# Crystals of three elements: bulk modulus and volume per atom

For 16 crystals of three elements, the bulk modulus and volume per atom were calculated with MACE-MPA-0 using MACE. The results are given in the table. Mean atomic masses were computed from the formula of each crystal and are not results of the calculations.

| crystal | bulk modulus (GPa) | mean atomic mass (u) | volume per atom (Å³) |
|---|---|---|---|
| Ti2Al5Ru (P4/mmm) | 133.4 | 41.5 | 15.364 |
| Si3C2O10 (C2) | 29.5 | 17.9 | 15.642 |
| CoPt3Si8 (Pmmm) | 149.3 | 72.4 | 15.550 |
| Al4CoCu (C2/m) | 124.8 | 38.4 | 13.513 |
| EuGd2O3 (Imm2) | 77.6 | 85.7 | 19.845 |
| TiIrO3 (R3c) | 264.6 | 57.6 | 10.613 |
| ZrNi2Sn (P6_3/mmc) | 161.9 | 81.8 | 16.060 |
| TiVO4 (Pc) | 155.6 | 27.1 | 10.602 |
| Co7Pd6Pt (P4/mmm) | 184.6 | 89.0 | 13.431 |
| Zr3TaC4 (P-6m2) | 193.1 | 62.8 | 14.613 |
| VMn2Tl (Heusler) | 107.5 | 91.3 | 15.261 |
| KInS2 (I4/mcm) | 23.6 | 54.5 | 26.797 |
| Ba3PbO (Pm-3m) | 34.5 | 127.0 | 33.890 |
| PdRuSi2 (Pmn2_1) | 173.0 | 65.9 | 14.182 |
| TaNb3C4 (C2/m) | 346.6 | 63.5 | 11.371 |
| IrRu3Si4 (Pm) | 214.1 | 76.0 | 13.900 |

Crystals with a larger volume per atom tend to have a lower bulk modulus, although not without exception. An exception is IrRu3Si4: its volume per atom is larger than that of TiVO4 (13.900 Å³ against 10.602 Å³), yet its bulk modulus is higher (214.1 GPa against 155.6 GPa). A further exception is ZrNi2Sn: its volume per atom of 16.060 Å³ is larger than that of Al4CoCu (13.513 Å³), yet its bulk modulus of 161.9 GPa is higher than that of Al4CoCu (124.8 GPa). Of the crystals in the table, TaNb3C4 has the highest bulk modulus (346.6 GPa) and KInS2 the lowest bulk modulus (23.6 GPa).